Results for crystals that contain silver: transverse speed of sound and static permittivity

The transverse speed of sound and static permittivity shown here for 7 crystals that contain silver come from PBEsol calculations run in VASP 6.6.1.

| crystal | structure | transverse speed of sound (km/s) | static relative permittivity |
|---|---|---|---|
| Li5AgI6 | P31m | 1.1 | 5 |
| Li2AgI3 | Cmc2_1 | 1.1 | 5 |
| K2AgBr3 | P-3m1 | 1.3 | 7 |
| LiAg2PS4 | I-42m | 1.9 | 9 |
| ZnAg2SiS4 | I-4 | 2.2 | 9 |
| Ag2SiF6 | Fm-3m | 1.3 | 10 |
| Li2AgCl3 | Immm | 2.1 | 19 |

As a rule, a higher static permittivity goes with a higher transverse speed of sound in this table, though not in every case. Compared with LiAg2PS4, Ag2SiF6 has the higher static permittivity (10 against 9), yet its transverse speed of sound, at 1.3 km/s against 1.9 km/s, is lower.